Table of ionisation energy and minimum direct gap for films that contain aluminium

I used CP2K 2026.2 with LDA to calculate the ionisation energy and minimum direct gap of 12 films that contain aluminium, and the table lists the results. All structures had first been relaxed using PBEsol.

| crystal | crystal structure | film | ionisation energy (eV) | minimum direct gap (eV) |
|---|---|---|---|---|
| AlIn2P2N(11-20) | P3m1 | 5.8 Å | 5.3 | 0.69 |
| Al3InN4(010) | Cm | 6.4 Å | 5.9 | 1.81 |
| Ga3AlN4(11-20) | P3m1 | 4.7 Å | 5.8 | 1.41 |
| InAlSb2(11-20) | P3m1 | 8.9 Å | 5.1 | 1.35 |
| Y2ScAlO6(11-20) | P-6m2 | 7.0 Å | 5.4 | 3.15 |
| Sc2AlN3(001) | Immm | 18.3 Å | 3.7 | 0.63 |
| AlAgO2(11-20) | R-3m | 8.6 Å | 5.5 | 1.43 |
| AlAs(10-10) | wurtzite | 13.9 Å | 5.4 | 1.65 |
| AlGa2As3(11-20) | P3m1 | 8.0 Å | 5.2 | 1.37 |
| AlGaO3(0001) | R-3 | 17.7 Å | 7.0 | 3.73 |
| AlGa3As2P2(11-20) | R3m | 5.9 Å | 5.4 | 0.43 |
| AlInAsP(11-20) | R3m | 10.2 Å | 5.4 | 1.17 |

Where one crystal has a higher ionisation energy than another, its minimum direct gap is in most cases larger too. Compared with InAlSb2(11-20), AlGa3As2P2(11-20) has a higher ionisation energy, 5.4 eV against 5.1 eV. Its minimum direct gap, however, is smaller: 0.43 eV for AlGa3As2P2(11-20) and 1.35 eV for InAlSb2(11-20). Among these crystals, the ionisation energy reaches its maximum of 7.0 eV for AlGaO3(0001) and its minimum of 3.7 eV for Sc2AlN3(001).